Below, 12 nitrogen interstitials in crystals that contain nitrogen are compared by their maximum atomic spin moment, gap between filled and empty levels and defect formation energy, each calculated with r2SCAN as implemented in the unnamed code.

```
crystal     crystal structure                                                                     defect  max. spin moment of an atom (μB)  gap between filled and empty levels (eV)  defect formation energy (eV)
GaInN2                   P3m1                                           N interstitial, cell of 37 atoms                              0.30                                       0.0                           3.2
ScAlN2                 P4/mmm                                           N interstitial, cell of 33 atoms                              0.16                                       0.1                           1.6
Sc2InN3                 P-3m1   N interstitial, +3% biaxial strain in the (0001) plane, cell of 25 atoms                              0.19                                       0.5                           3.3
YGa2N3                   P3m1                                           N interstitial, cell of 25 atoms                              0.30                                       0.5                           2.1
Ga3InN4                P6_3mc                                           N interstitial, cell of 49 atoms                              0.25                                       0.5                           3.7
ScInN2                     Cm                                           N interstitial, cell of 37 atoms                              0.19                                       0.7                           2.7
Sc2GaIn2N5                 Cm                                           N interstitial, cell of 31 atoms                              0.19                                       0.8                           2.9
SiGe5N8                   I-4                                           N interstitial, cell of 29 atoms                              0.23                                       0.8                           4.2
ScAl2GaN4                  Pm                                           N interstitial, cell of 33 atoms                              0.21                                       0.9                           3.1
Si2Ge3SnN8                 Pm                                           N interstitial, cell of 29 atoms                              0.27                                       1.4                           4.4
Ge3N4                  P6_3/m                                           N interstitial, cell of 43 atoms                              0.44                                       1.6                           4.7
BC2N                   P222_1  N interstitial, −0.8% biaxial strain in the (010) plane, cell of 65 atoms                              0.27                                       2.0                           8.2
```

The gap between filled and empty levels and the defect formation energy tend to rise together, with a larger gap between filled and empty levels generally accompanied by a higher defect formation energy. Not every crystal follows this pattern. Compare the N interstitial in Sc2GaIn2N5 and the N interstitial in Ga3InN4, whose gap between filled and empty levels values are 0.8 eV and 0.5 eV, respectively. Although the gap between filled and empty levels of the N interstitial in Sc2GaIn2N5 is larger, its defect formation energy (2.9 eV) is lower than that of the N interstitial in Ga3InN4 (3.7 eV).